### Maximum gap near the Fermi level and maximum atomic spin moment of indium-doped crystals

For 8 indium-doped crystals I calculated the maximum gap near the Fermi level and maximum atomic spin moment with PBEsol, using Quantum ESPRESSO 7.5. The results are in the table below.

```
crystal,crystal structure,defect,max. gap near the Fermi level (eV),max. spin moment of an atom (μB)
GeO2,P3_121,"In-doped, cell of 27 atoms",2.9,0.2
Hf3Si3N8,R3,"In-doped, cell of 28 atoms",1.7,0.3
Ge2SiN4,P1,"In-doped, cell of 28 atoms",2.6,0.1
ZnS,zinc blende,"In-doped, cell of 32 atoms",1.6,0.2
PbCl2,Pnma,"In-doped, cell of 24 atoms",1.7,0.3
GeSn3O8,P2,"In-doped, cell of 24 atoms",1.3,0.2
Si3Ge2SnN8,C2,"In-doped, cell of 28 atoms",1.9,0.2
ScTaPb2O6,Amm2,"In-doped, cell of 40 atoms",1.1,0.2
```

The largest maximum gap near the Fermi level in the table belongs to In-doped GeO2 (2.9 eV), the smallest to In-doped ScTaPb2O6 (1.1 eV). I looked for a link between maximum atomic spin moment and maximum gap near the Fermi level here and did not find a clear one. Averaged over the 4 crystals that contain germanium, the maximum gap near the Fermi level is 2.2 eV, against 1.5 eV for the rest.